Calculated values of ionisation energy and minimum direct gap for 7 films with (110) faces are collected in the table. All calculations used PBE+D4 and were run in CP2K. Structural relaxation preceded these calculations and used PBE.

| crystal | crystal structure | film | ionisation energy (eV) | minimum direct gap (eV) |
|---|---|---|---|---|
| AlN(110) | rock salt | 10.1 Å | 4.7 | 1.087 |
| NaC(110) | I4_1/acd | 4.8 Å | 4.7 | 3.753 |
| InAs(110) | zinc blende | 6.5 Å | 4.9 | 0.858 |
| InCuSe2(110) | I-42d | 8.3 Å | 5.0 | 0.613 |
| AlAs(110) | zinc blende | 22.3 Å | 5.4 | 1.591 |
| ZnHgO2(110) | Cmmm | 6.1 Å | 5.5 | 0.185 |
| AlHO2(110) | Pnma | 4.1 Å | 6.6 | 3.976 |

Across the table, the minimum direct gap varies without evident dependence on the ionisation energy.